This table lists the substitution energy, change in volume per atom and density of states near the Fermi level of 6 point defects in crystals that contain gallium. We calculate all values with r2SCAN in GPAW.

| crystal | crystal structure | defect | substitution energy (eV) | change in volume (%) | DOS within 0.4 eV of the Fermi level (states/eV per atom) |
|---|---|---|---|---|---|
| GaInSe3 | R32 | Zn-doped, cell of 30 atoms | 0.7 | 0.10 | 0.5 |
| MgGa3 | P6_3/mmc | Cd-doped, cell of 24 atoms | 0.7 | 1.49 | 0.4 |
| Li8AlGa3Rh4 | P-43m | Hg-doped, cell of 32 atoms | 1.0 | 2.16 | 0.3 |
| TaNbGa6 | P4/mmm | Cd-doped, cell of 32 atoms | 1.0 | 1.19 | 0.2 |
| BaGa2H2 | P-3m1 | Si-doped, cell of 30 atoms | 0.6 | −0.75 | 0.1 |
| Li2GaAu | F-43m | Ge-doped, cell of 32 atoms | 0.1 | 0.01 | 0.3 |

A higher substitution energy generally goes with a larger change in volume per atom in this table. The tendency does not hold for Cd-doped TaNbGa6 and Cd-doped MgGa3. Although Cd-doped TaNbGa6 has a higher substitution energy (1.0 eV, against 0.7 eV for Cd-doped MgGa3), its change in volume per atom of 1.19 % is smaller than the 1.49 % of Cd-doped MgGa3.

All defects are neutral. Their energies assume that atoms are exchanged with the pure elements.